## Computed values of density and mean nearest-neighbour distance for crystals with the bcc structure

Calculations with rSCAN in VASP yield the density and mean nearest-neighbour distance of 10 crystals with the bcc structure, which the table collects.

```
crystal  density (g/cm³)  mean nearest-neighbour distance (Å)
Ni                 9.289                               2.3887
Fe                 7.962                               2.4733
V                  6.398                               2.5801
Mo                10.199                               2.7277
W                 19.417                               2.7334
Ti                 4.652                               2.8104
Au                18.546                               2.8401
Sb                 7.517                               3.2692
Bi                11.121                               3.4351
Na                 0.995                               3.6802
```

No crystal here exceeds W in density, and none falls below Na. The table shows no clear relation between mean nearest-neighbour distance and density. A nearly equal mean nearest-neighbour distance, 2.7277 Å for Mo and 2.7334 Å for W, does not mean a similar density. The values are 10.199 g/cm³ and 19.417 g/cm³.